For 7 crystals of three elements, band gap and effective hole mass were computed with FLEUR at the PBEsol level and are collected below. Geometry relaxation had been carried out with PBE before these calculations.

| crystal | structure | band gap (eV) | hole mass (mₑ) |
|---|---|---|---|
| LuYO3 | P3m1 | 3.93 | 0.86 |
| ZnBeS2 | P3m1 | 2.97 | 0.55 |
| SrSnSe2 | Fd-3m | 1.40 | 0.67 |
| Al2AsP | R3m | 1.30 | 0.27 |
| LiGaC | P6_3/mmc | 1.05 | 0.33 |
| Sc3InN4 | C2/m | 0.94 | 0.56 |
| LuAgO2 | R-3m | 0.63 | 1.14 |

Band gaps range from 0.63 eV for LuAgO2 to 3.93 eV for LuYO3. We see no systematic dependence of effective hole mass on band gap here.